## Volume per atom, density and formation energy for a set of crystals of space group P-43m

For 7 crystals of space group P-43m, the volume per atom, density and formation energy were calculated with r2SCAN. The calculations were run in the unnamed plane-wave code, and the results are collected in the table below. The mean atomic mass requires no calculation of the crystal. It is fixed by the composition.

| crystal | volume per atom (Å³) | density (g/cm³) | mean atomic mass (u) | formation energy (eV/atom) |
|---|---|---|---|---|
| Cd4Te3S | 32.6 | 5.51 | 108.1 | -0.605 |
| In4SbAs3 | 30.2 | 5.55 | 100.7 | -0.334 |
| Zn4Cu4AsP3 | 15.3 | 6.18 | 57.0 | -0.111 |
| Ga3In5Ni4 | 17.8 | 7.90 | 84.8 | -0.192 |
| Ga3In5Pd4 | 20.2 | 8.28 | 100.7 | -0.437 |
| Y4Pt4GeSn3 | 23.6 | 9.16 | 130.4 | -1.098 |
| Ga3In5Pt4 | 20.3 | 10.66 | 130.3 | -0.572 |

Crystals with a higher formation energy tend to have a lower mean atomic mass. Ga3In5Pt4 and Cd4Te3S run against this tendency. Ga3In5Pt4 has the higher formation energy (-0.572 eV/atom against -0.605 eV/atom), yet its mean atomic mass is higher (130.3 u against 108.1 u). The formation energy ranges from -1.098 eV/atom for Y4Pt4GeSn3 to -0.111 eV/atom for Zn4Cu4AsP3. In the sequence Ga3In5Ni4 -0.192 eV/atom, Ga3In5Pd4 -0.437 eV/atom, Ga3In5Pt4 -0.572 eV/atom, each replacement down the group lowers the formation energy.